The following table contains calculated values of densities of states near the Fermi level for 12 crystals that contain silicon. The calculations were carried out in VASP with revTPSS. The crystal structures used here had been relaxed beforehand with a different method, PBE. The mean atomic mass is not calculated in the same way as the other columns. It is obtained from the formula alone.

| crystal | structure | mean atomic mass (u) | DOS within 0.2 eV of the Fermi level (states/eV per atom) |
|---|---|---|---|
| TiVSi4 | Amm2 | 35 | 0.51 |
| TiVSi3Ge | C2 | 43 | 0.35 |
| Ni2Si | P6_3/mmc | 48 | 0.57 |
| Ti3Co3Si2Ge | P-62m | 50 | 0.75 |
| Ni2SiGe | P2_1/m | 55 | 0.31 |
| TaSiC2 | R3m | 58 | 0.38 |
| Zn4Ni5Si | P4/mmm | 58 | 0.38 |
| WSiC2 | R3m | 59 | 0.40 |
| Ni4SiSn | P-6m2 | 64 | 0.60 |
| HfSi2Ge2C | P3m1 | 65 | 0.42 |
| SiSn | rock salt | 73 | 0.54 |
| PdPtSi2 | P2_1/m | 89 | 0.27 |

The highest density of states near the Fermi level in the table is found for Ti3Co3Si2Ge (0.75 states/eV per atom), and the lowest density of states near the Fermi level for PdPtSi2 (0.27 states/eV per atom). No clear relation between mean atomic mass and density of states near the Fermi level can be seen in this table.